The table lists the bulk modulus, Debye temperature, longitudinal speed of sound and density of states near the Fermi level of 17 crystals that contain hafnium, calculated with r2SCAN in the unnamed plane-wave code.

| crystal | bulk modulus (GPa) | elastic Debye temperature (K) | longitudinal speed of sound (km/s) | DOS within 0.2 eV of the Fermi level (states/eV per atom) |
|---|---|---|---|---|
| BaHfZn2 (P4/mmm) | 56.29 | 230.1 | 3.52 | 0.53 |
| Hf3Ge (Pm-3n) | 119.92 | 246.3 | 3.84 | 1.08 |
| HfNbSi (P3m1) | 130.22 | 295.6 | 4.73 | 0.58 |
| HfZn2Ga (P4/mmm) | 117.32 | 364.0 | 4.72 | 0.26 |
| CaMgHf2P4 (P4/mmm) | 103.46 | 416.5 | 5.74 | 0.19 |
| Hf2Nb4C3 (C2/m) | 201.60 | 459.9 | 6.04 | 0.57 |
| ZrHf3N4 (Pm-3m) | 278.47 | 536.6 | 6.41 | 0.31 |
| Hf4C3N (Pm-3m) | 256.62 | 567.4 | 6.41 | 0.15 |
| HfVN2 (Pmmn) | 291.83 | 591.1 | 6.88 | 0.44 |
| Zr2HfN3 (I4/mmm) | 266.13 | 595.3 | 7.14 | 0.29 |
| ZrHf2C2N (P3m1) | 250.58 | 600.9 | 6.85 | 0.15 |
| Zr3HfN4 (Cmmm) | 266.45 | 612.8 | 7.36 | 0.33 |
| Hf2TiC3 (P-3m1) | 247.05 | 616.6 | 6.93 | 0.13 |
| Zr2HfCN2 (P-3m1) | 248.18 | 623.7 | 7.28 | 0.27 |
| HfTi2NbN4 (P-6m2) | 291.59 | 660.0 | 7.71 | 0.41 |
| HfTaNb2C4 (I-4m2) | 302.26 | 663.7 | 7.47 | 0.29 |
| HfV3N4 (P4/mmm) | 288.38 | 674.4 | 7.69 | 0.80 |

The longitudinal speed of sound generally follows the Debye temperature. A higher Debye temperature usually comes with a higher longitudinal speed of sound, though not in every case. HfZn2Ga and HfNbSi go against this tendency. The Debye temperature of HfZn2Ga is higher (364.0 K against 295.6 K), while its longitudinal speed of sound is lower: 4.72 km/s against 4.73 km/s. Grouping the table shows a mean Debye temperature of 606.9 K among the 9 crystals that contain nitrogen and of 411.6 K among the remainder.